# Calculated minimum direct gap and formation energy for crystals of space group R3

The values in the table were obtained from PBEsol calculations in Quantum ESPRESSO 7.5 and cover the minimum direct gap and formation energy of 11 crystals of space group R3. Unlike the other columns, the mean atomic mass did not come from the calculations. It followed directly from the formula.

```
crystal     mean atomic mass (u)  minimum direct gap (eV)  formation energy (eV/atom)
Li2NbPO6                    23.4                      3.4                       -2.35
Li2TiMoO6                   25.4                      3.2                       -2.46
Al3Ga3WO12                  35.0                      3.2                       -2.34
NaTaNbAgO6                  50.1                      2.8                       -2.29
AlGa2N3                     34.7                      2.6                       -0.90
BaSrScBiO6                  57.5                      1.9                       -2.49
Li7VO6                      14.0                      1.9                       -2.08
Hf3Sn3N8                    71.7                      1.2                       -0.66
BaTiFe2O6                   39.3                      0.8                       -2.16
AlGa5As6                    68.8                      0.6                       -0.32
Fe3RuC4                     39.6                      0.4                        0.50
```

In this set, the minimum direct gap was largest for Li2NbPO6, with 3.4 eV, and smallest for Fe3RuC4, with 0.4 eV. The formation energy and the minimum direct gap mostly ran in opposite directions: crystals with a higher formation energy generally showed a smaller minimum direct gap. Al3Ga3WO12 did not follow this tendency. Its formation energy was higher than that of BaSrScBiO6 (-2.34 eV/atom against -2.49 eV/atom), yet its minimum direct gap was larger, at 3.2 eV against 1.9 eV. Averaged over the 7 crystals that contain oxygen, the minimum direct gap was 2.5 eV. For the other crystals, the mean was 1.2 eV. Li2TiMoO6 and BaSrScBiO6 had nearly the same formation energy (-2.46 eV/atom and -2.49 eV/atom) but a clearly different minimum direct gap: 3.2 eV against 1.9 eV.